Here we have 10 crystals of space group C2/c. Their mean nearest-neighbour distance and maximum atomic spin moment were computed with r2SCAN, using VASP.

| crystal | mean nearest-neighbour distance (Å) | max. spin moment of an atom (μB) |
|---|---|---|
| Mn2CrO4 | 1.9492 | 4.369 |
| FeSbO2F2 | 1.9645 | 4.162 |
| NaFeSn2O6 | 2.0186 | 4.122 |
| CaFeSi2O6 | 1.7347 | 3.681 |
| FeH2SO5 | 1.3748 | 3.677 |
| CaCoSi2O6 | 1.7300 | 2.707 |
| CoPd3 | 2.6644 | 2.283 |
| VZnF5 | 1.9249 | 1.872 |
| MgVF5 | 1.9200 | 1.872 |
| NbVO4 | 1.9395 | 1.766 |

Looking at the maximum atomic spin moment, Mn2CrO4 sits at the top with 4.369 μB, while NbVO4 is at the bottom with 1.766 μB. Knowing the maximum atomic spin moment of a crystal here tells you little about its mean nearest-neighbour distance. Taking the 3 crystals that contain vanadium on their own gives a mean maximum atomic spin moment of 1.837 μB, against 3.572 μB for the others.